Table of substitution energy and change in volume per atom for zirconium-doped crystals

The table below lists the substitution energy and change in volume per atom of 16 zirconium-doped crystals, as calculated with MACE-MPA-0 in MACE 0.3.16.

```
crystal     crystal structure                      defect  substitution energy (eV)  change in volume (%)
Sc2GaN3                 P-3m1  Zr-doped, cell of 24 atoms                      0.35                  0.85
TiTaSi2                  Immm  Zr-doped, cell of 32 atoms                      0.11                  1.35
Hf3Al2W3C4               P3m1  Zr-doped, cell of 48 atoms                      0.16                  0.21
Ta3Sn                   Pm-3n  Zr-doped, cell of 32 atoms                     -0.26                  0.72
TiAl                  WC type  Zr-doped, cell of 36 atoms                      0.12                  1.13
NaBi                   P4/mmm  Zr-doped, cell of 32 atoms                      0.46                 -0.61
Sc2Au2GeSn              P-4m2  Zr-doped, cell of 24 atoms                      0.76                  0.21
TiAu2                  I4/mmm  Zr-doped, cell of 27 atoms                     -0.29                  1.23
HfTiSi2Ge2               F222  Zr-doped, cell of 36 atoms                     -0.25                  0.99
ScN                 rock salt  Zr-doped, cell of 32 atoms                     -0.19                  0.19
Li2TiSiO5              P4/nmm  Zr-doped, cell of 36 atoms                     -0.26                  1.93
Hf3C2N                 I4/mmm  Zr-doped, cell of 30 atoms                      0.31                  0.42
NbB2                   P6/mmm  Zr-doped, cell of 24 atoms                     -0.92                  1.13
TiZn2O4                P4_322  Zr-doped, cell of 28 atoms                     -0.37                  2.51
NbAl3                  I4/mmm  Zr-doped, cell of 36 atoms                     -0.10                  1.06
LaPd2Ge2               I4/mmm  Zr-doped, cell of 25 atoms                      1.67                 -2.97
```

The lowest substitution energy was calculated for Zr-doped NbB2, -0.92 eV, whereas Zr-doped LaPd2Ge2 reaches the highest substitution energy in the set, 1.67 eV. In general, the change in volume per atom is smaller where the substitution energy is higher. This does not hold for Zr-doped Sc2GaN3 compared with Zr-doped ScN. With a higher substitution energy, 0.35 eV versus -0.19 eV, Zr-doped Sc2GaN3 nonetheless has a larger change in volume per atom, 0.85 % versus 0.19 %. The 3 crystals that contain germanium have a mean substitution energy of 0.73 eV, against -0.07 eV for the rest.